For 8 crystals of the NiAs type, we calculated the mean nearest-neighbour distance, shear modulus, elastic constant C33 and elastic constant C13 with HSE06, using the unnamed plane-wave code, and the results are collected in the table below.

| crystal | mean nearest-neighbour distance (Å) | shear modulus (GPa) | C33 (GPa) | C13 (GPa) |
|---|---|---|---|---|
| AuPb | 2.9009 | 15.9 | 125.83 | 50.6 |
| AuSi | 2.6268 | 19.6 | 227.71 | 74.0 |
| PdPb | 2.8040 | 21.9 | 145.46 | 74.2 |
| AuSn | 2.8355 | 22.1 | 158.84 | 55.8 |
| BaO | 2.7360 | 29.5 | 174.39 | 32.6 |
| PtPb | 2.7965 | 35.5 | 243.97 | 73.2 |
| RhPb | 2.7364 | 40.9 | 208.44 | 98.9 |
| SrO | 2.5667 | 48.1 | 239.42 | 29.4 |

There is a broad tendency for the mean nearest-neighbour distance to be smaller in crystals whose elastic constant C33 is higher. The trend does not hold for PtPb and AuSi. Although the elastic constant C33 of PtPb, 243.97 GPa, is higher than that of AuSi, 227.71 GPa, its mean nearest-neighbour distance is larger, at 2.7965 Å against 2.6268 Å. The mean nearest-neighbour distance ranges from 2.5667 Å for SrO up to 2.9009 Å for AuPb.